The band gaps of 14 crystals of space group C2/m were calculated with HSE06@PBE, using GPAW, and are collected in the table. The crystal structures had previously been relaxed with r2SCAN+D3(BJ). The mean atomic mass is not a calculated result. It follows from the formula.

```
crystal	mean atomic mass (u)	band gap (eV)
BiSbTe3	142.71	0.55
W2TeSe3	122.03	1.28
BiBr3	112.17	3.45
IrBr3	107.98	2.71
As2Te3	106.53	0.78
TeBr	103.75	1.40
Ga3Te2S	82.74	1.56
PtSnS4	73.67	1.58
PtSn2S6	69.43	1.97
HfSn2S6	67.59	1.58
Mg3Bi2S2Cl8	55.91	3.00
YCl3	48.81	6.09
AlCl3	33.33	6.64
MgCdH4O4	20.47	4.17
```

Of all the entries, AlCl3 has the largest band gap, at 6.64 eV. The smallest is that of BiSbTe3, at 0.55 eV. Crystals with a higher mean atomic mass mostly have a smaller band gap. BiBr3 and PtSnS4 go against this: BiBr3 has the higher mean atomic mass (112.17 u against 73.67 u), yet its band gap is larger (3.45 eV against 1.58 eV). Crystals that contain chlorine (3 of them) have an average band gap of 5.24 eV, and the others one of 1.91 eV.